## Computed maximum zone-centre phonon frequency without LO shift and maximum atomic spin moment for crystals that contain titanium

For 11 crystals that contain titanium, we calculated the maximum zone-centre phonon frequency without LO shift and maximum atomic spin moment. The calculations used PBE and were carried out in the unnamed code.

| crystal | max. phonon at Γ, no LO shift (cm⁻¹) | max. spin moment of an atom (μB) |
|---|---|---|
| Li2TiCoO4 (C2/m) | 580.7 | 2.5 |
| Sr2TiRuO6 (I4/m) | 763.0 | 1.1 |
| TiCo (CsCl type) | 227.9 | 1.0 |
| TiAl2GaSb4 (P-4m2) | 308.7 | 0.8 |
| YTiTa2O8 (C2) | 776.2 | 0.7 |
| YTiAl2O6 (I-42m) | 781.0 | 0.7 |
| TiTaO4 (P-4m2) | 674.0 | 0.6 |
| TiCu (NiAs type) | 307.9 | 0.5 |
| TiTa8AlC6 (P-6m2) | 679.3 | 0.3 |
| YTiSi (P4/nmm) | 291.7 | 0.2 |
| Ba2TiTaO6 (P4/mmm) | 583.8 | 0.1 |

The maximum atomic spin moment is largest for Li2TiCoO4 (2.5 μB) and smallest for Ba2TiTaO6 (0.1 μB). Sorting the crystals by maximum atomic spin moment does not sort them by maximum zone-centre phonon frequency without LO shift in any recognisable way.